Listed below are the band gaps of 8 crystals of space group Pm that contain oxygen, as calculated with LDA in CP2K. For the crystal structures, a prior relaxation with PBE was used. The mean atomic mass is not a result of the calculations. It follows directly from the chemical formula.

```
crystal       band gap (eV)  mean atomic mass (u)
MgZn2CdO4             0.569                  41.4
Mg2AlGaIn2O8          1.964                  35.9
Mg2ZnCdO4             1.009                  36.3
ZnCdSn2O4             0.654                  59.9
Ca2ZnCdO4             1.359                  40.2
Mg3CdGe4O8            1.252                  37.7
ZnCdGe2O4             0.798                  48.4
Mg3Zn4CdO8            1.047                  35.9
```

As a tendency, mean atomic mass drops as band gap grows. Entries with a larger band gap generally show a lower mean atomic mass. One exception is Ca2ZnCdO4: its band gap is larger than that of Mg2ZnCdO4 (1.359 eV against 1.009 eV), yet its mean atomic mass is higher, at 40.2 u against 36.3 u. At the top end of the band gap range stands Mg2AlGaIn2O8 with 1.964 eV. The bottom end is MgZn2CdO4 with 0.569 eV.